Computed band gaps across crystals of space group P3m1 that contain nitrogen

For this screening we calculated the band gaps of 12 crystals of space group P3m1 that contain nitrogen using r2SCAN+rVV10 as implemented in VASP, and the results are collected in the table. The crystal structures were relaxed beforehand with PBEsol. One column, the mean atomic mass, is simply worked out from the formula rather than calculated.

```
crystal       mean atomic mass (u)  band gap (eV)
Al5GaN6                      24.06           3.98
YAlN2                        35.98           2.12
YAlB2N4                      24.19           1.17
AlGaIn2N4                    47.80           0.98
GaB3P2N2                     24.01           0.74
AlIn3N4                      53.43           0.58
YScN2                        40.47           0.33
In4AsN3                      72.03           0.00
AlGa4B3As4N4                 43.38           0.00
CrMoCN                       43.49           0.00
TaNb2CN2                     67.80           0.00
InBSbN                       65.35           0.00
```

Take Al5GaN6 and YAlB2N4. Their mean atomic mass is almost the same, 24.06 u and 24.19 u, but the band gap comes out clearly different, 3.98 eV and 1.17 eV. The mean atomic mass and the band gap pull in opposite directions. A higher mean atomic mass usually means a smaller band gap. An exception to this trend shows up with YAlN2 and GaB3P2N2. Although YAlN2 has the higher mean atomic mass of the two (35.98 u against 24.01 u), its band gap is larger, at 2.12 eV against 0.74 eV. Splitting the table helps here: crystals that contain aluminium (6 of them) average 1.47 eV in band gap, the remaining ones 0.18 eV.